**Formation energy and mean nearest-neighbour distance of crystals that contain phosphorus**

The following table contains formation energy and mean nearest-neighbour distance for 14 crystals that contain phosphorus. The values were calculated with VASP at the PBE level. Mean atomic masses are obtained from the formulas alone and were not calculated.

```
crystal,mean atomic mass (u),formation energy (eV/atom),mean nearest-neighbour distance (Å)
Nb3AsP2 (Imm2),69.3,-0.908,2.56
Nb2AsP (Imm2),72.9,-0.855,2.57
Sr2Pd4SbAs2P (P4mm),90.3,-0.762,2.70
Ba2Pd4Sb3P (P4mm),109.7,-0.694,2.81
ScNi6AsP3 (P-6m2),51.4,-0.619,2.32
Rb2PbPBr (Cmmm),97.8,-0.582,3.06
Al3GaP4 (P6_3mc),34.3,-0.572,2.38
Al6SbAs2P3 (C2),43.9,-0.470,2.44
Al2Ga2InP5 (Imm2),46.3,-0.454,2.40
Sn2Pb2P2BrCl (P2/m),103.6,-0.385,2.94
B2PN (P-4m2),16.7,-0.289,1.74
Ga2PN (Pmc2_1),46.1,-0.278,2.09
GaIn3AsP3 (Cm),72.8,-0.251,2.50
Fe4BiP (P4mm),77.2,0.142,2.35
```

Among the crystals listed, Rb2PbPBr has the largest mean nearest-neighbour distance, at 3.06 Å, and B2PN the smallest, at 1.74 Å. Where the mean atomic mass is higher, the mean nearest-neighbour distance is, as a rule, larger too. Against this trend, the mean nearest-neighbour distance of ScNi6AsP3 (2.32 Å) is smaller than that of Al6SbAs2P3 (2.44 Å), even though the mean atomic mass of ScNi6AsP3 (51.4 u) is higher than that of Al6SbAs2P3 (43.9 u).